This table gives volume per atom, bulk modulus, elastic constant C44 and minimum optical phonon frequency for 7 crystals that contain sulfur. None of these values are measured. They come from MACE-MPA-0 calculations carried out in MACE 0.3.16.

```
crystal           volume per atom (Å³)  bulk modulus (GPa)  C44 (GPa)  min. optical phonon at Γ (cm⁻¹)
EuTiSO2 (P4/mmm)                15.146               135.8       44.9                           −192.8
LaGd3S6 (P3m1)                  24.942                65.4       37.2                             44.1
Zn5Hg3S8 (P3m1)                 22.614                60.3       21.1                             20.7
ZnHg4S5 (R3m)                   25.699                50.5       14.5                             20.7
LiGaS2 (P3m1)                   20.702                44.6       19.1                             82.2
LiAlS2 (P3m1)                   20.095                43.4       12.0                             86.1
LiInS2 (P3m1)                   23.708                34.3       12.1                             59.3
```

Crystals with a higher elastic constant C44 mostly have a higher bulk modulus as well, though this is a tendency and not a strict rule. The trend does not hold for LiGaS2 and ZnHg4S5. The elastic constant C44 is 19.1 GPa for LiGaS2 and 14.5 GPa for ZnHg4S5, while the bulk modulus is 44.6 GPa and 50.5 GPa respectively, so the bulk modulus of LiGaS2 is lower. For LiAlS2 12.0 GPa, LiGaS2 19.1 GPa, LiInS2 12.1 GPa, where one element moves down its group and the rest is unchanged, the elastic constant C44 neither increases nor decreases consistently. EuTiSO2 has the highest elastic constant C44 in the table (44.9 GPa), and LiAlS2 the lowest (12.0 GPa). The 3 crystals that contain lithium have a mean elastic constant C44 of 14.4 GPa, compared with 29.4 GPa for the others. When a negative frequency appears in the phonon table, it should not be taken literally. It marks an imaginary frequency, and that in turn means the structure is not stable as it stands.